The table lists the change in volume per atom, density of states near the Fermi level and distance to the site's neighbours of 14 point defects in crystals that contain germanium, calculated with PBEsol in GPAW 26.7.0.

| crystal | crystal structure | defect | change in volume (%) | DOS within 0.4 eV of the Fermi level (states/eV per atom) | mean distance to neighbours (Å) |
|---|---|---|---|---|---|
| Pt3Ge2 | Cmcm | 25% Bi | 6.874 | 0.37 | 2.765 |
| Ti2Ga2GeSn | P4mm | Cd-doped, cell of 24 atoms | -0.763 | 0.63 | 2.812 |
| Si6Ge5Sn | P3m1 | 5.56% Al | 0.634 | 0.09 | 2.457 |
| Ge3C | P-4m2 | P-doped, cell of 32 atoms | 3.628 | 0.15 | 2.383 |
| Ge3Sn | P3m1 | 16.7% P | -1.984 | 0.19 | 2.517 |
| HfTiSiGe | Pm | 25% As | 0.056 | 0.39 | 2.706 |
| Si3Ge2C | Imm2 | 6.67% Ga, +1.6% biaxial strain in the (001) plane | 1.054 | 0.10 | 2.275 |
| SiGe2Sn | P3m1 | Sb-doped, cell of 36 atoms | 1.350 | 0.17 | 2.734 |
| GePb | zinc blende | 12.5% Al | -3.906 | 0.21 | 2.528 |
| SiGe2Pb | R3m | Al-doped, cell of 28 atoms | 0.184 | 0.16 | 2.524 |
| Si4GeC | P3m1 | Bi-doped, cell of 24 atoms | 2.313 | 0.22 | 2.354 |
| PdPt3Si3Ge | Pm | 16.7% Al | 0.292 | 0.24 | 2.651 |
| BaGe5 | Imma | 3.33% As | 0.315 | 0.30 | 2.659 |
| MnAlGe | P4/nmm | 25% Mg | 5.312 | 0.50 | 2.695 |

Range of the distance to the site's neighbours: from 2.275 Å for Si3Ge2C with 6.67% Ga to 2.812 Å for Cd-doped Ti2Ga2GeSn. The density of states near the Fermi level tends to be higher where the distance to the site's neighbours is larger. Sb-doped SiGe2Sn and PdPt3Si3Ge with 16.7% Al go against this. Sb-doped SiGe2Sn has the larger distance to the site's neighbours (2.734 Å against 2.651 Å), yet its density of states near the Fermi level is lower: 0.17 states/eV per atom against 0.24 states/eV per atom. Al-doped SiGe2Pb and Bi-doped Si4GeC also depart from the tendency: the distance to the site's neighbours of Al-doped SiGe2Pb, 2.524 Å, is larger than that of Bi-doped Si4GeC, 2.354 Å, but the density of states near the Fermi level of Al-doped SiGe2Pb, 0.16 states/eV per atom, is lower than that of Bi-doped Si4GeC, 0.22 states/eV per atom. Average distance to the site's neighbours of the 3 crystals that contain carbon: 2.337 Å. Of the others: 2.641 Å.